# Exercise: change in volume per atom, distance to the site's neighbours and substitution energy across point defects in crystals that contain nitrogen

In this exercise we work with 11 point defects in crystals that contain nitrogen, whose change in volume per atom, distance to the site's neighbours and substitution energy were computed at the PET-OMAD-S level in UPET 0.3.1.

```
crystal,crystal structure,defect,change in volume (%),mean distance to neighbours (Å),substitution energy (eV)
MoN,P6_3mc,"Sc-doped, cell of 32 atoms",0.722,2.19,-2.275
Zr2TaNbN4,Pmm2,"Bi-doped, cell of 32 atoms",3.072,2.38,6.214
ScInN2,P4/mmm,"Ca-doped, cell of 32 atoms",1.395,2.40,2.377
ScAlN2,R-3m,"Ga-doped, cell of 28 atoms",0.810,2.13,2.280
ZrHfN2,P4/mmm,"V-doped, cell of 32 atoms",-1.142,2.25,2.183
HfTi4N5,R-3m,"Na-doped, cell of 40 atoms",-0.389,2.25,2.420
Ti2InN,P6_3/mmc,"Ga-doped, cell of 32 atoms",-1.208,2.97,-0.349
Ge3Sn3N8,Imm2,"Ga-doped, cell of 28 atoms",0.573,2.02,-0.069
Si3Ge3N8,R-3m,"Ga-doped, cell of 28 atoms",1.958,2.01,3.596
Ti2CN,R-3m,"Hf-doped, cell of 28 atoms",1.944,2.18,0.205
Sc2AlN3,Immm,"Ca-doped, cell of 30 atoms",2.016,2.31,3.252
```

At the top of the range stands Ga-doped Ti2InN, with a distance to the site's neighbours of 2.97 Å. At the bottom stands Ga-doped Si3Ge3N8, with 2.01 Å. For this set, knowing distance to the site's neighbours tells us little about change in volume per atom. If only the 3 crystals that contain titanium are taken, the mean distance to the site's neighbours is 2.47 Å. Without them it is 2.21 Å.

We treat the defects as neutral and take their energies for exchange of atoms with the pure elements.